**Crystals that contain zirconium: minimum direct gap, formation energy and mean nearest-neighbour distance**

Using VASP and PBEsol, the minimum direct gap, formation energy and mean nearest-neighbour distance were calculated for 12 crystals that contain zirconium, as listed in the table below. The mean atomic mass needs no calculation, since the formula alone fixes it.

```
crystal,minimum direct gap (eV),formation energy (eV/atom),mean atomic mass (u),mean nearest-neighbour distance (Å)
ZrSnPb2Se6 (Cm),0.8,-0.550,109.82,2.596
ZrTiPb2O6 (P4/mcc),2.1,-2.466,64.95,2.118
LuZrNO2 (Pmma),1.1,-2.416,62.44,2.077
BaSrZrPbO6 (Pmmm),2.0,-2.567,61.94,2.254
SrZrN2 (R-3m),0.6,-1.491,51.71,2.353
BaZrGa2O6 (P4/mmm),2.2,-2.337,46.40,2.055
KBaZrNbO6 (F-43m),2.3,-3.049,45.66,2.184
ZrTeO5 (Amm2),0.3,-1.892,42.69,1.920
KSrZrNbO6 (P4/nmm),1.0,-3.000,40.68,2.167
Sc4ZrHfO10 (Amm2),4.6,-3.634,38.10,2.036
KZr2AlO6 (Pmmm),2.3,-2.901,34.45,2.020
ZrTiO4 (Pc),2.9,-3.349,33.85,1.913
```

The minimum direct gap mostly falls as the formation energy rises. BaZrGa2O6 does not fit this tendency. Its formation energy is higher than that of KSrZrNbO6 (-2.337 eV/atom against -3.000 eV/atom), yet its minimum direct gap is larger (2.2 eV against 1.0 eV). Sc4ZrHfO10 has the largest minimum direct gap in the table, at 4.6 eV, and ZrTeO5 the smallest, at 0.3 eV. These results do not settle whether each crystal can be made in practice, and some of the crystals are purely hypothetical.